**Results for crystals of four elements: mean nearest-neighbour distance, formation energy and density**

The table below gives the mean nearest-neighbour distance, formation energy and density of 13 crystals of four elements, as calculated with optB88-vdW in CP2K 2026.2. The mean atomic mass in the table was not calculated but follows from the formula of each crystal.

| crystal | structure | mean nearest-neighbour distance (Å) | formation energy (eV/atom) | mean atomic mass (u) | density (g/cm³) |
|---|---|---|---|---|---|
| ZnCd2Hg3Te6 | P3m1 | 2.841 | -0.2462 | 138 | 6.35 |
| WSnTe2Se2 | P-1 | 2.680 | -0.1532 | 119 | 6.55 |
| CsLuCdSe3 | Cmcm | 2.846 | -1.3985 | 110 | 5.85 |
| ZnPbSeS | P-6m2 | 2.560 | -0.4774 | 96 | 5.20 |
| Hf6GeSnC6 | R3m | 2.191 | -0.2466 | 95 | 9.16 |
| Al3Ga2InSb6 | P3m1 | 2.719 | -0.1934 | 89 | 4.70 |
| Cs2SnBr4Cl2 | I4/mmm | 2.873 | -1.6747 | 86 | 4.17 |
| AlCd2AgSe4 | I-42m | 2.524 | -0.6461 | 84 | 5.06 |
| HfNbSiC | R3m | 2.365 | -0.5914 | 78 | 8.60 |
| Hf3Ti2NbN6 | C2/m | 2.183 | -1.9455 | 67 | 10.32 |
| HfVCN | R3m | 2.161 | -1.2439 | 64 | 10.09 |
| ZrNb2RuSi4 | Pm | 2.546 | -0.4490 | 61 | 6.46 |
| Zr3NbMo2N6 | Cm | 2.217 | -1.2291 | 54 | 7.62 |

The mean nearest-neighbour distance and the density broadly run in opposite directions: the crystals with a larger mean nearest-neighbour distance mostly have a lower density. An exception is seen with ZnCd2Hg3Te6 and AlCd2AgSe4: ZnCd2Hg3Te6 has the larger mean nearest-neighbour distance (2.841 Å against 2.524 Å), yet its density (6.35 g/cm³) is higher than that of AlCd2AgSe4 (5.06 g/cm³).

The 4 crystals that contain hafnium have a mean density of 9.54 g/cm³, and the others one of 5.77 g/cm³. The highest density in the table is found for Hf3Ti2NbN6 (10.32 g/cm³), and the lowest for Cs2SnBr4Cl2 (4.17 g/cm³).